### Calculated formation energy and basal-plane Drude plasma energy for crystals of space group P6/mmm

Below you'll find formation energy and basal-plane Drude plasma energy for 8 crystals of space group P6/mmm. These are calculated values (PBE, run in Quantum ESPRESSO).

| crystal | formation energy (eV/atom) | basal-plane Drude plasma energy (eV) |
|---|---|---|
| BaLi2 | 0.05 | 3.600 |
| TaB2 | -0.65 | 8.893 |
| BaAu2 | -0.75 | 4.498 |
| TlBi2 | -0.01 | 6.757 |
| ZrB2 | -1.02 | 4.455 |
| VB2 | -0.74 | 5.726 |
| NbB2 | -0.73 | 8.315 |
| AlB2 | -0.04 | 8.362 |

The highest basal-plane Drude plasma energy here belongs to TaB2, at 8.893 eV. The lowest basal-plane Drude plasma energy belongs to BaLi2, at 3.600 eV. There's no clear trend linking the basal-plane Drude plasma energy to the formation energy among these crystals.